Here we give the band gaps of 8 crystals that contain cadmium. The values come from TASK calculations in VASP 6.6.1. We did not relax the structures again. They had been relaxed with r2SCAN before. The calculations do not give the mean atomic mass. We obtain it from the formula.

```
crystal            mean atomic mass (u)  band gap (eV)
TaCd2N3 (C2/m)                     74.6           1.92
Cd2SiGeP4 (I-4)                    56.2           2.02
CdSnO3 (R3c)                       55.8           2.36
CdSnSb2 (Pmn2_1)                  118.7           0.00
CdAg2SnSe2S2 (P1)                  83.6           0.41
ZnCdHgSe3 (Imm2)                  102.5           1.21
SrCd3O4 (Pm-3m)                    61.1           0.97
CdSnSb2 (Amm2)                    118.7           0.00
```

Split the table in two. The 4 crystals that contain tin have a mean band gap of 0.69 eV. The remaining ones average 1.53 eV. As a rule, the mean atomic mass is lower where the band gap is larger. The rule does not always hold. Among the departures from this tendency is TaCd2N3. Its band gap of 1.92 eV exceeds the 0.97 eV of SrCd3O4, whereas its mean atomic mass (74.6 u) is higher than the 61.1 u found for SrCd3O4.